For 6 crystals of space group P-42m that contain nitrogen, the shear modulus, mean nearest-neighbour distance and lattice parameter c were calculated with PET-OMAD-S+D3(BJ). The calculations were run in UPET 0.3.1, and the results are collected in the table below.

```
crystal    shear modulus (GPa)  mean nearest-neighbour distance (Å)  c (Å)
Y2GaInN4                  39.0                                 2.07   4.84
ScAl2InN4                 70.8                                 1.96   4.70
YAl2GaN4                  44.5                                 1.96   4.65
YScAl2N4                  44.9                                 1.98   4.61
ScAl2GaN4                 74.0                                 1.93   4.53
GaInB2N4                 119.7                                 1.73   4.42
```

The mean nearest-neighbour distance ranges from 1.73 Å for GaInB2N4 to 2.07 Å for Y2GaInN4. In general, the shear modulus falls as the mean nearest-neighbour distance rises, though not in every case. The tendency does not hold for YScAl2N4 and YAl2GaN4: YScAl2N4 has the larger mean nearest-neighbour distance, 1.98 Å against 1.96 Å, but a higher shear modulus, 44.9 GPa against 44.5 GPa.